# Calculated defect formation energy and density of states near the Fermi level of point defects in crystals that contain carbon

The following table gives the calculated defect formation energy and density of states near the Fermi level for each of 11 point defects in crystals that contain carbon. All values were obtained with PBEsol in the unnamed code.

```
crystal    crystal structure                                             defect  defect formation energy (eV)  DOS within 0.4 eV of the Fermi level (states/eV per atom)
Ti4TaC4                 I4/m                   C interstitial, cell of 37 atoms                        −2.280                                                       0.30
Si5C3                   P3m1         Si vacancy (site 3 of 5), cell of 31 atoms                        −2.103                                                       0.11
TaNb2SiC4               P3m1                Ta-on-Si antisite, cell of 32 atoms                        −0.191                                                       0.41
Zr3HfC4                Pm-3m                Zr-on-Hf antisite, cell of 32 atoms                         0.123                                                       0.15
HfTa2NbC4               C2/m                Nb-on-Ta antisite, cell of 32 atoms                         0.133                                                       0.30
W2C                     Pbcn                        C vacancy, cell of 23 atoms                         0.372                                                       0.48
SiGe2C                  P3m1  Ge-on-Si antisite (next to 4 C), cell of 32 atoms                         0.598                                                       0.19
Hf3GaC                  Cmcm                        C vacancy, cell of 29 atoms                         2.877                                                       0.62
NbWCN                   Pmm2                        C vacancy, cell of 31 atoms                         2.925                                                       0.23
Si9C                     R3m         Si vacancy (site 3 of 9), cell of 39 atoms                         3.025                                                       0.15
Ti4Al2WC3                R3m         Ti vacancy (site 4 of 4), cell of 39 atoms                         5.478                                                       0.39
```

Of the crystals in the table, the C vacancy in Hf3GaC has the highest density of states near the Fermi level, at 0.62 states/eV per atom, and the Si vacancy in Si5C3 the lowest, at 0.11 states/eV per atom. In this table, the defect formation energy and the density of states near the Fermi level show no clear relation to each other. Although the defect formation energy of the C vacancy in Hf3GaC, 2.877 eV, is close to that of the C vacancy in NbWCN, 2.925 eV, their densities of states near the Fermi level differ clearly: 0.62 states/eV per atom against 0.23 states/eV per atom. For the 4 crystals that contain silicon, the mean density of states near the Fermi level amounts to 0.21 states/eV per atom, compared with 0.35 states/eV per atom for the remainder of the table.